**Shortest interatomic distance and c/a ratio across crystals of two elements**

Here are 11 crystals of two elements with their shortest interatomic distance and c/a ratio. The values come from PBEsol calculations run in the unnamed code.

| crystal | structure | shortest distance (Å) | c/a |
|---|---|---|---|
| Rb3Bi | P6/mmm | 3.606 | 1.10 |
| Ca3As2 | P-3m1 | 2.882 | 1.38 |
| CoPt | P4/mmm | 2.625 | 1.38 |
| AlPt3 | P4/mbm | 2.546 | 1.44 |
| TaCo3 | R-3m | 2.404 | 3.63 |
| Co7W6 | R-3m | 2.347 | 5.38 |
| Ga3Co | P4_2/mnm | 2.336 | 1.03 |
| Fe2B | I4/mcm | 2.078 | 0.83 |
| GaN | wurtzite | 1.946 | 1.63 |
| VO2 | rutile | 1.905 | 0.62 |
| SiO2 | CdI2 type | 1.791 | 1.69 |

Of all the crystals here, SiO2 has the smallest shortest interatomic distance, 1.791 Å, and Rb3Bi the largest, 3.606 Å. C/a ratio and shortest interatomic distance show no clear connection in this set of crystals.